All entries in the table come from PBE calculations in VASP 6.6.1 and give the surface energy, mean nearest-neighbour distance, electron affinity and band gap of 15 films that contain indium.

<table>
<tr><th>crystal</th><th>crystal structure</th><th>film</th><th>surface energy (J/m²)</th><th>mean nearest-neighbour distance (Å)</th><th>electron affinity (eV)</th><th>band gap (eV)</th></tr>
<tr><td>AlGaInP3(010)</td><td>Imm2</td><td>4.0 Å</td><td>0.6</td><td>2.345</td><td>3.8</td><td>1.68</td></tr>
<tr><td>Ga3InAs4(010)</td><td>Cm</td><td>6.2 Å</td><td>0.5</td><td>2.496</td><td>4.3</td><td>0.91</td></tr>
<tr><td>InTe(101)</td><td>I4/mcm</td><td>8.3 Å</td><td>0.3</td><td>2.899</td><td>3.9</td><td>0.54</td></tr>
<tr><td>InSb(10-10)</td><td>wurtzite</td><td>4.1 Å</td><td>0.3</td><td>2.853</td><td>3.7</td><td>1.08</td></tr>
<tr><td>Ga2InP3(110)</td><td>Cmc2_1</td><td>7.8 Å</td><td>0.6</td><td>2.366</td><td>3.7</td><td>1.76</td></tr>
<tr><td>Al3Ga2InSb6(10-10)</td><td>P31m</td><td>13.3 Å</td><td>0.4</td><td>2.690</td><td>4.0</td><td>0.79</td></tr>
<tr><td>In3Sb2P(100)</td><td>I-4m2</td><td>4.5 Å</td><td>0.3</td><td>2.682</td><td>4.0</td><td>0.72</td></tr>
<tr><td>Ga2InSb2P(11-20)</td><td>P3m1</td><td>4.3 Å</td><td>0.3</td><td>2.524</td><td>3.8</td><td>1.32</td></tr>
<tr><td>In3SbAs2(100)</td><td>Imm2</td><td>8.9 Å</td><td>0.4</td><td>2.697</td><td>4.0</td><td>0.75</td></tr>
<tr><td>InN(110)</td><td>zinc blende</td><td>8.9 Å</td><td>1.3</td><td>2.142</td><td>4.8</td><td>0.43</td></tr>
<tr><td>Al2GaIn2As5(11-20)</td><td>R3m</td><td>6.3 Å</td><td>0.6</td><td>2.527</td><td>4.7</td><td>0.47</td></tr>
<tr><td>AlGaInAs3(010)</td><td>Cm</td><td>4.2 Å</td><td>0.4</td><td>2.463</td><td>3.6</td><td>1.72</td></tr>
<tr><td>GaIn4As5(100)</td><td>Imm2</td><td>6.5 Å</td><td>0.5</td><td>2.599</td><td>4.4</td><td>0.53</td></tr>
<tr><td>Al2Ga2InAs5(11-20)</td><td>R3m</td><td>6.2 Å</td><td>0.6</td><td>2.491</td><td>4.7</td><td>0.39</td></tr>
<tr><td>GaIn2N3(100)</td><td>Cmc2_1</td><td>5.2 Å</td><td>1.4</td><td>2.028</td><td>4.7</td><td>0.22</td></tr>
</table>

AlGaInAs3(010) sits at the bottom of the electron affinity range with 3.6 eV, and InN(110) at the top with 4.8 eV. A larger electron affinity mostly goes with a smaller band gap, though not in every case. Compared with InTe(101), Ga3InAs4(010) has a larger electron affinity (4.3 eV versus 3.9 eV) and yet a larger band gap (0.91 eV versus 0.54 eV). AlGaInP3(010) and InSb(10-10) likewise deviate from the trend. With 3.8 eV, the electron affinity of AlGaInP3(010) is larger than the 3.7 eV of InSb(10-10), but the band gap of AlGaInP3(010) is larger: 1.68 eV against 1.08 eV. For the 4 crystals that contain phosphorus, the mean electron affinity comes to 3.8 eV. The other crystals average 4.3 eV.